# Substitution energy and maximum gap near the Fermi level of nitrogen-doped crystals that contain oxygen

The substitution energy and maximum gap near the Fermi level of 9 nitrogen-doped crystals that contain oxygen are listed in the table below. All values were calculated at the r2SCAN level with VASP 6.6.1.

| crystal | crystal structure | defect | substitution energy (eV) | max. gap near the Fermi level (eV) |
|---|---|---|---|---|
| Al2SiO5 | Pnma | N-doped, cell of 32 atoms | 5.16 | 3.516 |
| Zr3TiO8 | I-42m | N-doped, cell of 24 atoms | 5.09 | 1.933 |
| SiGeO4 | C222_1 | N-doped, cell of 24 atoms | 4.90 | 2.534 |
| SiO2 | P4_2/mnm | N-doped, cell of 24 atoms | 4.64 | 4.467 |
| Mg2ZnCdO4 | P3m1 | N-doped, cell of 32 atoms | 4.63 | 1.348 |
| BiSbO4 | Cmmm | N-doped, cell of 24 atoms | 4.42 | 0.825 |
| MgCr2O4 | I4_1/amd | N-doped, cell of 28 atoms | 4.26 | 1.609 |
| MnAlO3 | P-1 | N-doped, cell of 30 atoms | 4.09 | 0.983 |
| LiNbO2 | P6_3/mmc | N-doped, cell of 32 atoms | 3.24 | 1.385 |

On the whole, crystals with a larger maximum gap near the Fermi level are found to have a higher substitution energy. A deviation is observed for N-doped LiNbO2 compared with N-doped BiSbO4. Its maximum gap near the Fermi level is larger (1.385 eV against 0.825 eV), but its substitution energy (3.24 eV) is lower than that of N-doped BiSbO4 (4.42 eV).

For the 3 crystals that contain silicon, the maximum gap near the Fermi level averages 3.506 eV, against 1.347 eV for all other entries. Of all entries, N-doped SiO2 shows the largest maximum gap near the Fermi level (4.467 eV) and N-doped BiSbO4 the smallest (0.825 eV). Neutral defects are assumed throughout, and the pure elements serve as the reservoir with which atoms are exchanged.